## Band gap and lattice parameter a of crystals of space group P4/mbm that contain oxygen

I calculated the band gap and lattice parameter a of 12 crystals of space group P4/mbm that contain oxygen with LDA in SIESTA 5.4.2, and the table below lists the results. Some of these crystals exist only on paper, and nothing in these calculations tells me whether they can be made.

| crystal | band gap (eV) | a (Å) |
|---|---|---|
| Sr2ZrHfO6 | 3.8 | 5.6638 |
| SrZrO3 | 3.2 | 5.6954 |
| LiTaO3 | 2.3 | 5.3102 |
| NaTaO3 | 2.2 | 5.4145 |
| SrTiO3 | 1.8 | 5.4626 |
| LiNbO3 | 1.6 | 5.3150 |
| NaNbO3 | 1.6 | 5.4174 |
| AgNbO3 | 0.7 | 5.4526 |
| Sr2NbRuO6 | 0.0 | 5.5501 |
| Sr2HfRuO6 | 0.0 | 5.5094 |
| AgSbO3 | 0.0 | 5.4822 |
| Sr2ZrRuO6 | 0.0 | 5.5243 |

I split the table: the 3 crystals that contain ruthenium average 0.0 eV in band gap, the remaining ones 1.9 eV. Sorting by the band gap does not bring the lattice parameter a into any recognisable order.